Table of maximum atomic spin moment and density of states near the Fermi level: zinc-doped crystals

Calculated values of maximum atomic spin moment and density of states near the Fermi level follow for 8 zinc-doped crystals. Method: PBE. Program: VASP 6.6.1.

```
crystal	crystal structure	defect	max. spin moment of an atom (μB)	DOS within 0.4 eV of the Fermi level (states/eV per atom)
Ni3Pt2	C2/m	Zn-doped, cell of 30 atoms	0.7	1.42
MnTe	NiAs type	Zn-doped, −3% biaxial strain in the (0001) plane, cell of 36 atoms	4.0	0.30
Mn2HgSn	Pmmm	Zn-doped, cell of 32 atoms	3.5	0.68
Fe4Ni3Pt	Cmmm	Zn-doped, cell of 32 atoms	2.7	0.77
FePd3	Cu3Au type	Zn-doped, cell of 32 atoms	3.3	0.98
FePd	R-3m	Zn-doped, cell of 32 atoms	2.9	0.96
CrNiAs	P-62m	Zn-doped, cell of 27 atoms	3.1	0.64
AlFe	CsCl type	Zn-doped, cell of 32 atoms	1.2	1.09
```

Crystals with a higher density of states near the Fermi level mostly have a smaller maximum atomic spin moment. One exception: Zn-doped FePd3 has a higher density of states near the Fermi level than Zn-doped Fe4Ni3Pt, 0.98 states/eV per atom against 0.77 states/eV per atom, but a larger maximum atomic spin moment, 3.3 μB against 2.7 μB. The lowest density of states near the Fermi level is that of Zn-doped MnTe, 0.30 states/eV per atom. The highest is that of Zn-doped Ni3Pt2, 1.42 states/eV per atom.